### Computed band gap and volume per atom for crystals that contain zinc

The table that follows reports the band gap and volume per atom of 14 crystals that contain zinc, each calculated with r2SCAN in VASP.

| crystal | structure | band gap (eV) | volume per atom (Å³) |
|---|---|---|---|
| MgZn4CdO6 | Cmmm | 0.684 | 10.382 |
| Mg2ZnGeO4 | P4/mmm | 0.000 | 10.540 |
| MgZn3O4 | P-43m | 1.826 | 11.842 |
| VZnAsO6 | Cm | 2.437 | 11.912 |
| Zn3WN4 | Pmn2_1 | 2.994 | 12.245 |
| MgZnHg2O4 | Pmmm | 0.000 | 12.534 |
| HfZnCu2S4 | I-4 | 1.546 | 19.702 |
| Zn3Se2S | R3 | 2.075 | 21.647 |
| Zn2HgSeS2 | P3m1 | 0.463 | 22.563 |
| Zn3CdHgSe5 | Imm2 | 0.925 | 25.182 |
| Zn5SnTeSe5 | P3m1 | 0.000 | 25.906 |
| ZnPb2Te3 | P-3m1 | 0.000 | 30.842 |
| MgZn2CdTe4 | Pmm2 | 1.724 | 31.430 |
| Sr2ZnAs2 | I4/mmm | 0.700 | 31.997 |

Across these crystals, knowing the volume per atom says little about the band gap. With an almost equal volume per atom, 30.842 Å³ for ZnPb2Te3 and 31.430 Å³ for MgZn2CdTe4, the two crystals still differ clearly in their band gap: 0.000 eV against 1.724 eV.